Listed below are 8 sheets that contain indium together with their energy above the bulk, mean nearest-neighbour distance and layer spacing. These values were obtained from calculations with SevenNet-l3i5+D3(BJ) performed in SevenNet.

```
crystal,form,energy above the bulk (J/m²),mean nearest-neighbour distance (Å),layer spacing (Å)
InCuP2Se6,2 layers,0.315,2.2825,6.34
InTe,3 layers,0.285,2.8305,8.79
In4TeSeS2,3 layers,0.246,2.5941,8.62
GaIn5Se4S2,2 layers,0.274,2.5644,8.26
GaIn2Se2S,2 layers,0.271,2.5220,8.29
GaInS2,4 layers,0.273,2.4361,7.91
In2TeSe,2 layers,0.262,2.7613,8.74
GaIn5Se6,2 layers,0.284,2.6133,8.37
```

Crystals with a larger mean nearest-neighbour distance generally also had a larger layer spacing. This did not hold for GaIn5Se4S2 and GaIn2Se2S. The mean nearest-neighbour distance of GaIn5Se4S2, 2.5644 Å, exceeded that of GaIn2Se2S, 2.5220 Å, but the layer spacing of GaIn5Se4S2 was smaller, at 8.26 Å against 8.29 Å.